Here we look at 8 crystals that contain phosphorus. For each one, the density of states near the Fermi level and formation energy were computed with PBEsol, using VASP, and the results are collected in the table. Calculations like these do not tell us whether all of these crystals can actually be made. Some of them exist only on paper.

| crystal | structure | DOS within 0.2 eV of the Fermi level (states/eV per atom) | formation energy (eV/atom) |
|---|---|---|---|
| In2P3 | C2/m | 0.2 | 0.10 |
| ScPb2PTe6 | Fm-3m | 0.4 | -0.02 |
| In4AsP3 | R-3m | 0.5 | -0.03 |
| Hg2PBr | R3m | 0.1 | -0.13 |
| Al2InAuP4 | Pmm2 | 0.4 | -0.21 |
| Li2CuP | Heusler | 0.3 | -0.30 |
| BaHgP | P6_3/mmc | 0.8 | -0.62 |
| SrZrNi4P4 | C2/m | 0.3 | -0.92 |

For formation energy, the table runs from -0.92 eV/atom for SrZrNi4P4 up to 0.10 eV/atom for In2P3. For density of states near the Fermi level and formation energy, this table shows no clear relation. Averaged over the 3 crystals that contain indium, the formation energy is -0.05 eV/atom, compared with -0.40 eV/atom for the remaining crystals.